# Computed values of net spin moment per atom and volume per atom for crystals that contain tantalum

Calculations with PBE in VASP yield the net spin moment per atom and volume per atom of 8 crystals that contain tantalum, which the table collects. Mean atomic masses are given by the formula of each crystal and are not calculated results.

\begin{tabular}{lrrrr}
\hline
crystal & structure & net moment per atom (μB) & mean atomic mass (u) & volume per atom (Å³) \\
\hline
TaCrCo & Amm2 & 0.00 & 97 & 13.2 \\
Ta3MnGa2C & Fd-3m & 0.27 & 107 & 14.1 \\
Zr6TaNi6B8 & P6/m & 0.00 & 56 & 11.9 \\
TaAl2CoNi8 & P4/mmm & 0.11 & 64 & 11.6 \\
TaFe & CsCl type & 0.45 & 118 & 14.4 \\
Ta6Co16Si6Ge & Fm-3m & 0.00 & 78 & 12.1 \\
Ta3V3Mn4Ge6 & P-62m & 0.57 & 84 & 14.5 \\
TaNb3Ni2C & Fd-3m & 0.00 & 84 & 14.4 \\
\hline
\end{tabular}

Crystals with a larger volume per atom tend to have a higher mean atomic mass as well, though not without exception. Ta3V3Mn4Ge6 and Ta3MnGa2C depart from this pattern. The volume per atom is larger for Ta3V3Mn4Ge6 (14.5 Å³) than for Ta3MnGa2C (14.1 Å³), yet the mean atomic mass of Ta3V3Mn4Ge6, at 84 u, is lower than the 107 u found for Ta3MnGa2C. No crystal here exceeds Ta3V3Mn4Ge6 in volume per atom, and none falls below TaAl2CoNi8.